The table below lists the band gap and mean nearest-neighbour distance of 21 films that contain selenium. I calculated all values with PBE in VASP.

| crystal | crystal structure | film | band gap (eV) | mean nearest-neighbour distance (Å) |
|---|---|---|---|---|
| Cd3Se2S(110) | – | 13 Å, S at the surface | 1.075 | 2.59 |
| PdTeSe(001) | C2/m | 5.8 Å | 0.000 | 2.55 |
| Sn2Pb3SeS4(11-20) | R3m | 8.5 Å | 1.129 | 2.71 |
| InSb3Te4Se2(010) | Cm | 8.4 Å | 1.060 | 2.72 |
| Cd2HgSeS2(11-20) | P3m1 | 8.5 Å | 1.199 | 2.53 |
| Zn3Cd2Te3Se2(11-20) | R3m | 4.4 Å | 2.112 | 2.55 |
| PdSe(11-20) | NiAs type | 3.9 Å | 0.000 | 2.51 |
| InCuSe2(100) | Pmn2_1 | 4.1 Å | 0.510 | 2.41 |
| GaCuSe2(110) | I-42d | 8.0 Å | 0.990 | 2.39 |
| Pb3Te2Se(10-10) | P-3m1 | 15.8 Å | 0.625 | 3.05 |
| BiSbTe2Se(010) | Cm | 6.4 Å | 0.000 | 2.82 |
| ZnHg2Te2Se(100) | I-4m2 | 6.7 Å | 0.803 | 2.67 |
| RuTeSe(100) | Pmn2_1 | 7.9 Å | 0.000 | 2.46 |
| Zn2Hg3Te4Se(010) | Cm | 9.0 Å | 0.876 | 2.64 |
| Ti3SeO5(110) | – | 10 Å, Se at the surface | 0.000 | 2.00 |
| Pb2SeS(110) | P4/mmm | 6.0 Å | 1.443 | 2.75 |
| Cd2SeS(11-20) | R3m | 6.4 Å | 1.591 | 2.55 |
| Zn4CdSeS4(11-20) | R3m | 3.9 Å | 2.625 | 2.30 |
| Ta2Se(100) | P4/nmm | 8.4 Å | 0.000 | 2.68 |
| La2Se2S(11-20) | P-6m2 | 9.3 Å | 1.263 | 2.83 |
| Zn5TeSeS3(100) | Imm2 | 4.0 Å | 1.809 | 2.32 |

Among these crystals, knowing the band gap tells me little about the mean nearest-neighbour distance. No crystal in the table has a mean nearest-neighbour distance above that of Pb3Te2Se(10-10) (3.05 Å) or below that of Ti3SeO5(110) (2.00 Å).